Crystals that contain tin and their volume per atom and density

This table holds calculated values for 12 crystals that contain tin. It gives their volume per atom and density. LDA in SIESTA 5.4.2 was used. The calculations do not give the mean atomic mass. The formula does.

```
crystal      structure  mean atomic mass (u)  volume per atom (Å³)  density (g/cm³)
CuAu2Sn           P4mm                 144.0                  17.0           14.069
SnPbO3            Amm2                  74.8                  13.7            9.066
SnO2          fluorite                  50.2                  11.0            7.600
SnO2              Pbcn                  50.2                  11.9            7.033
Ge2Sn2TeSe3         Pm                  93.4                  25.1            6.180
ZnSn3O4            P-1                  60.7                  16.6            6.061
GeSnBi2S5          R3m                  85.5                  23.7            5.991
Sn4Se5S3          P3m1                  80.5                  22.8            5.873
Sn2OF5            C2/m                  43.6                  13.6            5.299
Na2HgSnSe3S         Cm                  79.3                  25.7            5.113
MgSnTe2          P-6m2                  99.6                  37.6            4.394
Si10GeSn5           P2                  59.2                  24.0            4.090
```

The volume per atom and the mean atomic mass tend to rise together. A larger volume per atom mostly goes with a higher mean atomic mass. Na2HgSnSe3S is an exception. Its volume per atom is larger than that of CuAu2Sn (25.7 Å³ against 17.0 Å³). But its mean atomic mass is lower: 79.3 u against 144.0 u.